The table lists the density of states near the Fermi level and Fermi velocity of 9 crystals that contain molybdenum, calculated with vdW-DF-cx in SIESTA 5.4.2. Relaxation of the structures was done separately, with PBEsol, before the present calculations. The mean atomic mass is not a computed result. It follows from the chemical formula.

```
crystal   structure  DOS within 0.2 eV of the Fermi level (states/eV per atom)  mean atomic mass (u)  mean Fermi velocity (×10⁵ m/s)
MoN       NiAs type                                                        0.5                    55                           6.958
VMoC2          R-3m                                                        0.5                    43                           5.268
AlNiCuMo       P4mm                                                        0.5                    61                           4.599
RhIr2Mo        P3m1                                                        0.9                   146                           4.503
GaAuMo2      P4/mmm                                                        0.6                   115                           4.072
NiMo         P4/mmm                                                        1.1                    77                           3.780
Co2RhMo        P3m1                                                        1.1                    79                           3.183
Ni2RhMo        P3m1                                                        1.3                    79                           2.640
Co2MoGe     Heusler                                                        1.8                    72                           1.636
```

Where the density of states near the Fermi level is higher, the Fermi velocity is mostly lower. The trend does not hold for RhIr2Mo against GaAuMo2. Although RhIr2Mo has a higher density of states near the Fermi level, 0.9 states/eV per atom compared with 0.6 states/eV per atom, its Fermi velocity of 4.503 ×10⁵ m/s is higher than the 4.072 ×10⁵ m/s of GaAuMo2.